Elastic constant C44, elastic constant C33, elastic constant C13 and Young's modulus in crystals of space group I-4m2

The elastic constant C44, elastic constant C33, elastic constant C13 and Young's modulus of 10 crystals of space group I-4m2 follow. They were calculated with UPET, using PET-MAD-S 1.6+D3(BJ). Whether each crystal can be made remains open. Some appear only on paper.

```
crystal,C44 (GPa),C33 (GPa),C13 (GPa),Young's modulus (GPa)
Si4GeC5,228.05,355.0,128.3,406
Lu2ScInN4,142.31,345.1,98.4,333
Si4PbC5,163.09,321.4,121.2,336
LuYV2O8,48.79,306.2,80.6,139
Ga3In2N5,116.58,239.2,138.4,213
Al2InP3,53.55,112.4,59.0,104
Zn7Se2S5,45.63,99.6,60.2,86
Ga3In2SbAs4,38.26,89.7,43.8,78
Zn3Te2S,37.89,78.4,44.4,73
Hg7Se2S5,18.17,61.6,50.7,32
```

Of all entries, Ga3In2N5 has the highest elastic constant C13: 138.4 GPa. At the other end is Ga3In2SbAs4, with 43.8 GPa. In most cases a higher elastic constant C13 goes with a higher Young's modulus. This is a tendency, not a law. Not every pair fits. For Ga3In2N5 the elastic constant C13 is 138.4 GPa and the Young's modulus is 213 GPa. For Si4PbC5 they are 121.2 GPa and 336 GPa. The Young's modulus of Ga3In2N5 is lower, although its elastic constant C13 is higher. For the 3 crystals that contain sulfur, the elastic constant C13 averages 51.8 GPa. The remaining crystals average 95.7 GPa.